Worked example: densities of states near the Fermi level of crystals of space group R-3m that contain nitrogen

For this exercise we calculated the densities of states near the Fermi level of 10 crystals of space group R-3m that contain nitrogen with PBE, using Quantum ESPRESSO, and collected the results in the table. The crystal structures had been relaxed with PBEsol before these calculations. No calculation is behind the mean atomic mass. The formula of each crystal determines it.

| crystal | mean atomic mass (u) | DOS within 0.2 eV of the Fermi level (states/eV per atom) |
|---|---|---|
| Zr5C2N3 | 52 | 0.238 |
| Ti2CN | 30 | 0.325 |
| Zr3Mo2N5 | 54 | 0.494 |
| Zr2HfTa2N5 | 79 | 0.344 |
| Hf3Mo2N5 | 80 | 0.432 |
| Ti5C2N3 | 31 | 0.318 |
| Hf4C3N | 96 | 0.151 |
| Zr2CN | 52 | 0.254 |
| ZrWN2 | 76 | 0.455 |
| Hf2CN | 96 | 0.222 |

The mean atomic mass does not follow the density of states near the Fermi level in any recognisable way in this set. A clean trend appears in Ti2CN 0.325 states/eV per atom, Zr2CN 0.254 states/eV per atom, Hf2CN 0.222 states/eV per atom: with each step down the group, the density of states near the Fermi level falls. The 6 crystals that contain carbon have a mean density of states near the Fermi level of 0.251 states/eV per atom, the others one of 0.431 states/eV per atom. No crystal in the table exceeds Zr3Mo2N5 in density of states near the Fermi level (0.494 states/eV per atom), and none falls below Hf4C3N (0.151 states/eV per atom).